### Films that contain aluminium: density of states near the Fermi level and work function

For 9 films that contain aluminium, the density of states near the Fermi level and work function were calculated with revPBE in GPAW 26.7.0 and are given below. All calculations start from structures previously relaxed with PBE.

| crystal | crystal structure | film | DOS within 0.2 eV of the Fermi level (states/eV per atom) | work function (eV) |
|---|---|---|---|---|
| TiAlAs(010) | Fdd2 | 6.7 Å | 0.894 | 3.9 |
| TaAlSiC(11-20) | R3m | 9.2 Å | 0.325 | 4.0 |
| AlNi4Si3(100) | – | 10 Å, Al at the surface | 0.480 | 4.1 |
| Al4Ni(001) | I4/m | 9.7 Å | 0.326 | 4.1 |
| Al3Cu2(0001) | P-3m1 | 20.2 Å | 0.310 | 4.3 |
| GaAlP2(0001) | – | 13 Å, Al at the surface | 0.646 | 4.3 |
| AlFe2N3(110) | – | 9 Å, Al at the surface | 0.398 | 4.3 |
| AlCu3(100) | Pmmn | 4.2 Å | 0.414 | 4.5 |
| Nb4AlTe8(001) | F-43m | 11.2 Å | 0.478 | 4.7 |

The work function does not follow the density of states near the Fermi level in any clear way.